Results for crystals that contain indium: band gaps

Calculations with PBEsol in GPAW gave the band gaps of the 13 crystals that contain indium listed here. Structural relaxation had been done earlier with r2SCAN, and those structures were used as input. The mean atomic mass required no calculation. It was determined from the formula of each crystal.

| crystal | structure | mean atomic mass (u) | band gap (eV) |
|---|---|---|---|
| ScAl2Ga2InN6 | Cm | 36.4 | 1.990 |
| AlGaIn2P4 | Cm | 56.3 | 1.159 |
| Al2GaInP4 | P3m1 | 45.3 | 1.091 |
| InBN2 | P3m1 | 38.4 | 0.880 |
| InAgI2 | I4/mcm | 119.1 | 0.731 |
| AlGaIn2N4 | Cm | 47.8 | 0.720 |
| In2CdSnP4 | I-42m | 73.1 | 0.421 |
| Be3InSb2P | P-6m2 | 59.5 | 0.000 |
| GaIn5As6 | Cm | 91.1 | 0.000 |
| GaInBiAs | Pmm2 | 117.1 | 0.000 |
| In4BiSbP2 | Pmm2 | 106.5 | 0.000 |
| GaInAs2 | P3m1 | 83.6 | 0.000 |
| InAgO | Cmme | 79.6 | 0.000 |

Although InAgI2 and AlGaIn2N4 were nearly matched in band gap (0.731 eV against 0.720 eV), the mean atomic mass came out at 119.1 u for InAgI2 and 47.8 u for AlGaIn2N4. A larger band gap generally went together with a lower mean atomic mass.

Against this tendency, the mean atomic mass of InAgI2 (119.1 u) was higher than that of Be3InSb2P (59.5 u), even though its band gap was larger (0.731 eV against 0.000 eV). Of the entries, 4 contain aluminium. Their mean band gap was 1.240 eV, compared with 0.226 eV for the others.

It was not shown by calculations of this kind that all of these crystals can be made, and some exist only on paper.